**Band gap and mean nearest-neighbour distance for a set of crystals of space group Cmm2 that contain oxygen**

In the table below are the band gap and mean nearest-neighbour distance of 16 crystals of space group Cmm2 that contain oxygen. These values were not taken from elsewhere but calculated by us with PBEsol in VASP. The column for mean atomic mass is derived from the formulas alone and required no calculation.

| crystal | mean atomic mass (u) | band gap (eV) | mean nearest-neighbour distance (Å) |
|---|---|---|---|
| Zr2HfNbO8 | 48.5 | 0.00 | 2.05 |
| WSiGe2O8 | 40.4 | 0.00 | 1.85 |
| Hf2VMoO8 | 52.7 | 0.00 | 1.99 |
| NbV2WO8 | 42.2 | 0.00 | 1.94 |
| RhWMo2O8 | 50.6 | 0.00 | 1.94 |
| VIr2RuO8 | 55.4 | 0.00 | 1.93 |
| ZrTi2TaO8 | 41.3 | 0.00 | 1.98 |
| NbIr2RuO8 | 58.9 | 0.00 | 1.97 |
| WGe2SnO8 | 48.0 | 0.00 | 1.95 |
| Ge2SnCO8 | 33.7 | 0.78 | 1.66 |
| TiGe2SnO8 | 36.7 | 1.59 | 1.91 |
| TiSiSn2O8 | 36.8 | 1.93 | 1.89 |
| HfSiSn2O8 | 47.7 | 1.98 | 1.91 |
| ZrTi2Pb3O9 | 63.5 | 2.04 | 2.02 |
| Ba3Ti2SnO9 | 51.4 | 2.40 | 2.11 |
| Ba2SrZr3O9 | 52.0 | 3.19 | 2.24 |

- Of all the entries, Ba2SrZr3O9 shows the largest mean nearest-neighbour distance, namely 2.24 Å, and Ge2SnCO8 the smallest, namely 1.66 Å.
- On the whole, crystals with a higher mean atomic mass also tend to have a larger mean nearest-neighbour distance, although the trend is not without exceptions.
- This tendency does not hold everywhere. VIr2RuO8 has a higher mean atomic mass than Zr2HfNbO8 (55.4 u against 48.5 u), yet its mean nearest-neighbour distance of 1.93 Å is smaller than the 2.05 Å of Zr2HfNbO8.

Band gaps calculated with PBEsol are usually smaller than measured ones.